**Calculated minimum optical phonon frequency, elastic constant C11 and elastic constant C44: crystals of space group P-3m1**

Here you find 12 crystals of space group P-3m1. For each of them, the minimum optical phonon frequency, elastic constant C11 and elastic constant C44 were calculated with PET-MAD-S 1.6 in UPET, and the table shows the results.

```
crystal,min. optical phonon at Γ (cm⁻¹),C11 (GPa),C44 (GPa)
Nb3Mo3C2N4,89.50,413.69,217.8
Nb4CN3,120.75,517.01,176.6
HfNbAlC,71.10,291.39,129.3
Ge3Se2S,-121.33,103.47,55.1
Mg2PbSe3,57.31,99.71,39.0
Mg3Pd2,114.06,103.48,30.4
Be2PbP2,41.44,142.46,26.7
YCd2Ge2,67.08,117.99,23.6
CuAu2Sn3,27.29,107.21,23.6
Cs2TiWI6,-199.03,23.88,14.4
Rb4TaGaF12,47.22,50.99,10.6
CdAuSn2,39.05,81.62,10.1
```

With 217.8 GPa, the elastic constant C44 of Nb3Mo3C2N4 is the highest in this table. The elastic constant C44 of CdAuSn2, 10.1 GPa, is the lowest. In most cases, the crystals whose elastic constant C11 is higher are also those whose elastic constant C44 is higher. One exception is YCd2Ge2, whose elastic constant C11 of 117.99 GPa is higher than the 99.71 GPa of Mg2PbSe3, whilst its elastic constant C44, 23.6 GPa, is lower than 39.0 GPa. A further exception appears when Be2PbP2 is compared with Ge3Se2S. The elastic constant C11 of Be2PbP2 is higher, at 142.46 GPa versus 103.47 GPa, while the elastic constant C44 of Be2PbP2 is lower, at 26.7 GPa versus 55.1 GPa. The 3 crystals that contain niobium have a mean elastic constant C44 of 174.6 GPa, the others one of 25.9 GPa.

In the phonon table, a negative frequency stands for an imaginary one. An imaginary frequency means that the structure is not stable in this form.